Band gap and effective hole mass of crystals that contain chlorine

For 9 crystals that contain chlorine, the table gives the band gap and effective hole mass as obtained from r2SCAN calculations carried out with VASP 6.6.1. These calculations start from structures relaxed with PBE, not with the method used for the properties themselves. Unlike the other columns, the mean atomic mass needs no calculation. It is fixed by the formula alone.

| crystal | band gap (eV) | mean atomic mass (u) | hole mass (mₑ) |
|---|---|---|---|
| Cu5Br4Cl (I4/mmm) | 0.6 | 67.3 | 0.83 |
| CsKAgSbCl6 (F-43m) | 1.7 | 61.4 | 0.42 |
| CsPbBr2Cl (P4/mmm) | 2.1 | 107.1 | 0.20 |
| Tl2BrCl (P4/mmm) | 2.5 | 131.0 | 0.46 |
| Li4AgCl5 (R-3m) | 3.7 | 31.3 | 3.04 |
| Li6Se2ICl (P4/mmm) | 4.0 | 36.2 | 0.95 |
| Li6S2ICl (P4/mmm) | 4.2 | 26.8 | 0.95 |
| K2NaCl3 (I4/mmm) | 5.6 | 34.6 | 2.00 |
| Na6BrCl5 (Cmmm) | 5.6 | 32.9 | 1.40 |

If the crystals are compared in pairs, the one with the larger effective hole mass mostly has the larger band gap too. Cu5Br4Cl and CsPbBr2Cl go against this trend. Cu5Br4Cl has the larger effective hole mass of the two (0.83 mₑ against 0.20 mₑ), yet its band gap, 0.6 eV, is smaller than that of CsPbBr2Cl, 2.1 eV.